Single layers: ionisation energy, electron affinity and band gap

For 7 single layers, ionisation energy, electron affinity and band gap were calculated with r2SCAN+rVV10, using VASP 6.6.1. The results are tabulated below. Before this step, each structure was relaxed with PBEsol.

\begin{tabular}{lrrr}
\hline
crystal & ionisation energy (eV) & electron affinity (eV) & band gap (eV) \\
\hline
InS & 5.99 & 3.625 & 2.36 \\
InSe & 5.67 & 3.583 & 2.08 \\
ZrSe2 & 5.86 & 5.176 & 0.68 \\
SnPbO2 & 4.91 & 1.969 & 2.90 \\
Bi2Sb4Se9 & 5.65 & 4.839 & 0.81 \\
SnS & 4.66 & 3.041 & 1.62 \\
InTe & 5.23 & 3.650 & 1.58 \\
\hline
\end{tabular}

- SnPbO2 has the largest band gap, 2.90 eV. ZrSe2 has the smallest, 0.68 eV.
- Crystals with a larger electron affinity mostly have a smaller band gap.
- InS and SnS break the pattern. Electron affinity: 3.625 eV for InS, 3.041 eV for SnS. Band gap: 2.36 eV for InS, 1.62 eV for SnS, so the band gap of InS is larger.
- For the 3 crystals that contain selenium, the mean band gap comes to 1.19 eV. The other crystals give 2.12 eV.